**Table of band gaps for crystals of space group Amm2 that contain sulfur**

This entry holds the band gaps of 6 crystals of space group Amm2 that contain sulfur, as calculated with PBEsol in FLEUR. The mean atomic masses were worked out from the formulas alone.

```
crystal,band gap (eV),mean atomic mass (u)
Nb3Ag2TeS6,0.00,68
Sn6SeS5,0.00,79
ZnHg3S4,0.00,99
Zn4Te2SeS,0.84,78
Zn3CdS2O2,0.85,51
Zn4SeS3,1.68,55
```

In most pairs of crystals, the one with the higher mean atomic mass has the smaller band gap. For Zn4Te2SeS and Nb3Ag2TeS6 the order is different: Zn4Te2SeS has the higher mean atomic mass (78 u versus 68 u), while its band gap (0.84 eV) is larger than that of Nb3Ag2TeS6 (0.00 eV). The mean atomic mass hardly separates Sn6SeS5 (79 u) from Zn4Te2SeS (78 u), while the band gap does: 0.00 eV compared with 0.84 eV.